**Table of mean nearest-neighbour distance, bulk modulus, longitudinal speed of sound and Poisson's ratio for crystals of space group R3m**

For 10 crystals of space group R3m, the mean nearest-neighbour distance, bulk modulus, longitudinal speed of sound and Poisson's ratio were calculated with PET-MAD-S 1.6, using UPET, and are listed below.

| crystal | mean nearest-neighbour distance (Å) | bulk modulus (GPa) | longitudinal speed of sound (km/s) | Poisson's ratio |
|---|---|---|---|---|
| MgCd4Te5 | 2.8229 | 37 | 3.07 | 0.3780 |
| Sn4Se7S | 2.6801 | 40 | 3.57 | 0.2574 |
| Mg2AsBr | 2.5492 | 30 | 3.98 | 0.3136 |
| Si5Ge6Sn3 | 2.4572 | 64 | 4.94 | 0.2667 |
| GaIn6As5N2 | 2.3975 | 69 | 4.31 | 0.3130 |
| Al2Ga2InP5 | 2.3790 | 76 | 6.11 | 0.2591 |
| Si6SnC | 2.1603 | 96 | 7.17 | 0.2545 |
| AlB4As2P3 | 2.0343 | 122 | 8.30 | 0.1765 |
| Ge2SnN4 | 1.9786 | 212 | 7.46 | 0.2467 |
| VTlC2 | 1.9718 | 122 | 4.60 | 0.3692 |

Across the table, the bulk modulus mostly increases with the longitudinal speed of sound. Compared with VTlC2, Al2Ga2InP5 has a higher longitudinal speed of sound (6.11 km/s against 4.60 km/s) but a bulk modulus that is lower (76 GPa against 122 GPa). This pair runs against the tendency. The longitudinal speed of sound is highest for AlB4As2P3, at 8.30 km/s, and lowest for MgCd4Te5, at 3.07 km/s.